# Results for crystals of space group P3m1: density of states near the Fermi level and volume per atom

Listed here are density of states near the Fermi level and volume per atom for 19 crystals of space group P3m1. They were obtained from calculations with VASP 6.6.1 at the r2SCAN+rVV10 level.

```
crystal      DOS within 0.2 eV of the Fermi level (states/eV per atom)  volume per atom (Å³)
Hf2TeSeS2                                                         0.11                25.262
Sn3TeSe5                                                          0.12                27.344
LiGaTe2                                                           0.14                26.613
HfSnTe2Se2                                                        0.15                28.952
PtTeS                                                             0.22                20.987
Pt2TeSe2S                                                         0.24                21.598
GaGe2BiSe5                                                        0.29                24.294
HfMoTe2Se2                                                        0.30                25.375
Ti5TaC4                                                           0.33                12.392
Sn2Se3S                                                           0.35                24.356
ReSnSe2S2                                                         0.35                21.653
Pd3TeSe5                                                          0.41                20.601
PdTeSe                                                            0.41                22.038
Sn3C                                                              0.43                23.626
Zr2TeS3                                                           0.44                24.700
TaMoTeS3                                                          0.44                20.473
ReMoTe2S2                                                         0.48                21.142
Zr3Ni2PdSi3                                                       0.49                17.284
CrMoCN                                                            0.50                 9.209
```

At the upper end of the density of states near the Fermi level range is CrMoCN with 0.50 states/eV per atom. At the lower end is Hf2TeSeS2 with 0.11 states/eV per atom. In general, the volume per atom is smaller where the density of states near the Fermi level is higher. The relation is a tendency, not a rule.

The tendency does not hold for Zr2TeS3 compared with PtTeS. With a higher density of states near the Fermi level (0.44 states/eV per atom, against 0.22 states/eV per atom for PtTeS), Zr2TeS3 has a larger volume per atom, 24.700 Å³ against 20.987 Å³. A mean density of states near the Fermi level of 0.19 states/eV per atom is found for the 3 crystals that contain hafnium, and one of 0.35 states/eV per atom for the rest.